For 18 point defects in crystals that contain gold, we calculated the density of states near the Fermi level, outward shift of the neighbours and maximum shift of a host atom with PBEsol, using the unnamed code, and gathered the results in the table.

\begin{tabular}{lrrrrr}
\hline
crystal & crystal structure & defect & DOS within 0.4 eV of the Fermi level (states/eV per atom) & mean outward shift of neighbours (Å) & max. shift of a host atom (Å) \\
\hline
Th3Au4 & R-3 & Au vacancy (site 3 of 3), cell of 27 atoms & 1.003 & -0.046 & 0.4 \\
Ba3Au2 & R-3 & Ba vacancy (4-fold site), cell of 29 atoms & 0.803 & 0.312 & 0.5 \\
ThAu2 & P6/mmm & Au-on-Th antisite, cell of 36 atoms & 0.686 & -0.040 & 0.2 \\
Zr2Al3Au & R-3m & Al-on-Au antisite, cell of 48 atoms & 0.685 & 0.027 & 0.0 \\
AuPd2Te6 & P-31m & Te vacancy, cell of 26 atoms & 0.519 & 0.017 & 0.8 \\
Sc3AuRu2 & P4/mmm & Sc vacancy (13-fold site), cell of 23 atoms & 0.512 & -0.044 & 0.1 \\
ThAl2Au2 & P4/nmm & Au-on-Th antisite, cell of 30 atoms & 0.440 & 0.014 & 0.1 \\
AuPtSn8 & C222 & Pt-on-Sn antisite (site 2 of 2), cell of 30 atoms & 0.422 & -0.113 & 0.8 \\
AuSn2 & Pbca & Sn-on-Au antisite, cell of 24 atoms & 0.377 & 0.147 & 0.4 \\
AuSn & Cmcm & Au vacancy, −1.5\% biaxial strain in the (11-20) plane, cell of 31 atoms & 0.372 & -0.127 & 0.2 \\
CuAu5Sn6 & P-3m1 & Sn vacancy (site 1 of 3), cell of 35 atoms & 0.360 & -0.015 & 0.1 \\
RbIn2Au4 & I4/mcm & In-on-Au antisite, cell of 28 atoms & 0.359 & 0.029 & 0.2 \\
Cu2AuSn3 & C2/m & Cu-on-Sn antisite (next to 2 Au and 4 Cu), cell of 24 atoms & 0.345 & -0.103 & 0.2 \\
CuAuSb & Pmm2 & Au-on-Cu antisite (12-fold site), cell of 24 atoms & 0.343 & 0.075 & 0.4 \\
LaCuAuGe2 & I-4m2 & Cu vacancy, cell of 24 atoms & 0.322 & -0.029 & 0.0 \\
K2AuBr4 & P4/mmm & K vacancy, cell of 27 atoms & 0.294 & 0.073 & 0.2 \\
Ag3Au & I4/mmm & Ag vacancy (site 1 of 2), cell of 31 atoms & 0.270 & -0.038 & 0.1 \\
Ba3Zn2Au2P4 & P-3m1 & Au vacancy, cell of 32 atoms & 0.127 & 0.012 & 0.2 \\
\hline
\end{tabular}

Knowing the outward shift of the neighbours of a crystal here tells you little about its maximum shift of a host atom. Of all the crystals here, the Ba vacancy in Ba3Au2 has the largest outward shift of the neighbours (0.312 Å) and the Au vacancy in AuSn the smallest (-0.127 Å).